# The density of states near the Fermi level, defect formation energy and maximum shift of a host atom of point defects in crystals that contain silicon

The table below lists the density of states near the Fermi level, defect formation energy and maximum shift of a host atom of 9 point defects in crystals that contain silicon, as calculated with LDA in Quantum ESPRESSO.

```
crystal     crystal structure                                             defect  DOS within 0.4 eV of the Fermi level (states/eV per atom)  defect formation energy (eV)  max. shift of a host atom (Å)
WMoSi3Ge                 P4mm                 Si-on-W antisite, cell of 24 atoms                                                      0.283                          4.59                           0.05
NiSi2                fluorite                  Si interstitial, cell of 25 atoms                                                      0.330                          4.28                           0.32
Hf2Si                  I4/mcm                       Si vacancy, cell of 23 atoms                                                      0.544                          3.86                           0.04
MoSiGe                   I4mm                       Mo vacancy, cell of 26 atoms                                                      0.178                          3.18                           0.09
Ti3V2Si3             P6_3/mcm                        V vacancy, cell of 31 atoms                                                      0.665                          2.88                           0.05
LaTi3Si4                   Pm         Si vacancy (site 2 of 4), cell of 31 atoms                                                      0.672                          1.11                           0.62
Si2GeC                    R3m  Ge-on-Si antisite (4-fold site), cell of 28 atoms                                                      0.260                          0.54                           0.08
Si4Ge2SnC3                R3m  Ge-on-Si antisite (site 2 of 4), cell of 30 atoms                                                      0.133                          0.25                           0.06
La3Si3Sb                P-6m2                Si-on-Sb antisite, cell of 28 atoms                                                      0.530                         -0.05                           0.28
```

The highest density of states near the Fermi level in the table was that of the Si vacancy in LaTi3Si4 (0.672 states/eV per atom), and the lowest was that of the Ge-on-Si antisite in Si4Ge2SnC3 (0.133 states/eV per atom). Within this table, the maximum shift of a host atom showed no consistent dependence on the density of states near the Fermi level. With almost the same density of states near the Fermi level (0.665 states/eV per atom against 0.672 states/eV per atom), the V vacancy in Ti3V2Si3 and the Si vacancy in LaTi3Si4 still differed markedly in maximum shift of a host atom (0.05 Å against 0.62 Å).

The defects considered here were neutral. Their energies were calculated for atoms exchanged with the pure elements.